## Point defects in crystals that contain indium: maximum gap near the Fermi level and defect formation energy

Here we have 13 point defects in crystals that contain indium. For each one, the maximum gap near the Fermi level and defect formation energy were calculated with PBE in VASP.

<table>
<tr><th>crystal</th><th>crystal structure</th><th>defect</th><th>max. gap near the Fermi level (eV)</th><th>defect formation energy (eV)</th></tr>
<tr><td>MgAlInO4</td><td>R3m</td><td>O vacancy (next to 1 Al and 3 Mg), cell of 27 atoms</td><td>1.37</td><td>6.21</td></tr>
<tr><td>GaInN2</td><td>R3m</td><td>In vacancy, cell of 27 atoms</td><td>0.38</td><td>5.59</td></tr>
<tr><td>In4AsPO10</td><td>P1</td><td>In vacancy (site 4 of 4), cell of 31 atoms</td><td>0.84</td><td>4.76</td></tr>
<tr><td>AlInO3</td><td>R32</td><td>O vacancy (4-fold site), cell of 39 atoms</td><td>2.07</td><td>3.30</td></tr>
<tr><td>GaInS2</td><td>–</td><td>Ga vacancy, sheet, cell of 35 atoms</td><td>1.40</td><td>2.59</td></tr>
<tr><td>Al3InSb2P2</td><td>Cm</td><td>P vacancy (next to 2 Al and 2 In), cell of 31 atoms</td><td>0.24</td><td>2.57</td></tr>
<tr><td>Zn2InAgSe4</td><td>Cm</td><td>Zn vacancy (site 1 of 2), cell of 31 atoms</td><td>0.37</td><td>2.28</td></tr>
<tr><td>KInS2</td><td>R-3m</td><td>In-on-K antisite, cell of 28 atoms</td><td>1.53</td><td>1.71</td></tr>
<tr><td>InAlN2</td><td>P3m1</td><td>N vacancy (next to 1 Al and 3 In), cell of 35 atoms</td><td>1.60</td><td>1.65</td></tr>
<tr><td>AlGaIn2O6</td><td>P-6m2</td><td>Al interstitial, cell of 31 atoms</td><td>1.34</td><td>1.39</td></tr>
<tr><td>Al2GaIn3N6</td><td>Cm</td><td>O interstitial, cell of 37 atoms</td><td>0.81</td><td>0.14</td></tr>
<tr><td>YScInN3</td><td>P3m1</td><td>Sc-on-In antisite, cell of 24 atoms</td><td>0.98</td><td>-4.18</td></tr>
<tr><td>YSc2InN4</td><td>I-4m2</td><td>Sc-on-In antisite, cell of 32 atoms</td><td>0.64</td><td>-4.48</td></tr>
</table>

Sorting by defect formation energy does not sort the maximum gap near the Fermi level. The two look unrelated in this set of crystals. Group the crystals. The 4 that contain oxygen have a mean maximum gap near the Fermi level of 1.41 eV. The remaining ones have a mean of 0.88 eV. The defects here are neutral. Their energies are for atoms exchanged with the pure elements.